Point defects in crystals that contain nickel: gap between filled and empty levels and maximum atomic spin moment

For 8 point defects in crystals that contain nickel, the gap between filled and empty levels and maximum atomic spin moment given here were calculated with LDA, using CP2K 2026.2. The calculations start from structures that had already been relaxed at the r2SCAN level.

\begin{tabular}{lrrrr}
\hline
crystal & crystal structure & defect & gap between filled and empty levels (eV) & max. spin moment of an atom (μB) \\
\hline
GeNi2O4 & spinel & B-doped, cell of 28 atoms & 0.000 & 1.6 \\
NiBr2 & – & S-doped, sheet, cell of 36 atoms & 0.000 & 1.3 \\
NiMoO4 & P2/c & Ga-doped, cell of 24 atoms & 0.000 & 1.3 \\
Ni20Sn3B6 & Fm-3m & Ni vacancy (14-fold site), cell of 28 atoms & 0.000 & 0.0 \\
Mg6NiO8 & Fm-3m & Mg interstitial, cell of 31 atoms & 0.099 & 0.8 \\
RbNiCl3 & P6\_3/mmc & Co-doped, cell of 30 atoms & 0.210 & 2.5 \\
MgNiO3 & R-3 & H interstitial, cell of 41 atoms & 0.523 & 0.7 \\
NiCO3 & R-3c & Zn-doped, cell of 40 atoms & 1.277 & 1.5 \\
\hline
\end{tabular}

The maximum atomic spin moment does not appear to follow the gap between filled and empty levels in any systematic way for the crystals listed here.